Band gaps across crystals of space group P4_2/mnm

Below are calculated band gaps for 10 crystals of space group P4_2/mnm. Method: HISS, program: the unnamed code. The crystal structures were relaxed with r2SCAN beforehand. Mean atomic mass comes from the formula alone, not from the calculations.

```
crystal,band gap (eV),mean atomic mass (u)
BeO,10.3,13
MgO,6.1,20
MgS,5.0,28
MgSe,4.1,52
MgTe,3.6,76
AlP,2.9,29
Ga3Os,1.3,100
Ga3Fe,1.1,66
Ga3Ru,0.9,78
V8N,0.0,47
```

BeO has the largest band gap in the table at 10.3 eV, and V8N the smallest at 0.0 eV. Crystals with a higher mean atomic mass mostly have a smaller band gap, though not in every case. Compare MgTe and V8N: MgTe has a mean atomic mass of 76 u and V8N one of 47 u, so MgTe has the higher mean atomic mass. Its band gap is larger, though: 3.6 eV for MgTe, 0.0 eV for V8N.